Calculated net spin moment per atom, formation energy and volume per atom for crystals of space group P-3m1

Here are 8 crystals of space group P-3m1 with their net spin moment per atom, formation energy and volume per atom. These values come from PBE calculations run in VASP. The mean atomic mass isn't a calculated result. It follows directly from the chemical formula.

<table>
<tr><th>crystal</th><th>mean atomic mass (u)</th><th>net moment per atom (μB)</th><th>formation energy (eV/atom)</th><th>volume per atom (Å³)</th></tr>
<tr><td>V2Ga3Cd9</td><td>94.5</td><td>0.00</td><td>0.05</td><td>20.86</td></tr>
<tr><td>Ti2CrWN4</td><td>48.4</td><td>0.26</td><td>-0.91</td><td>9.63</td></tr>
<tr><td>Hg3Ru9BC2</td><td>103.1</td><td>0.27</td><td>0.37</td><td>14.00</td></tr>
<tr><td>Ti5Mn2Co21</td><td>56.7</td><td>0.61</td><td>-0.14</td><td>11.31</td></tr>
<tr><td>NbMnSb2</td><td>97.8</td><td>0.89</td><td>-0.06</td><td>21.29</td></tr>
<tr><td>CrWSb2</td><td>119.8</td><td>0.94</td><td>0.44</td><td>20.97</td></tr>
<tr><td>Mn2Ni3Sb</td><td>68.0</td><td>1.41</td><td>-0.07</td><td>13.41</td></tr>
<tr><td>Mn3Co2Ni</td><td>56.9</td><td>2.19</td><td>-0.04</td><td>11.97</td></tr>
</table>

Of all the entries, Ti2CrWN4 has the smallest volume per atom (9.63 Å³), while NbMnSb2 has the largest (21.29 Å³). Looking down the columns, crystals with a higher mean atomic mass usually also show a larger volume per atom.

Compare Hg3Ru9BC2 with V2Ga3Cd9. Although Hg3Ru9BC2 has the higher mean atomic mass, 103.1 u against 94.5 u, its volume per atom of 14.00 Å³ is smaller than that of V2Ga3Cd9, 20.86 Å³. If you take the 3 entries that contain antimony, their volume per atom averages 18.56 Å³. For the others the average is 13.55 Å³.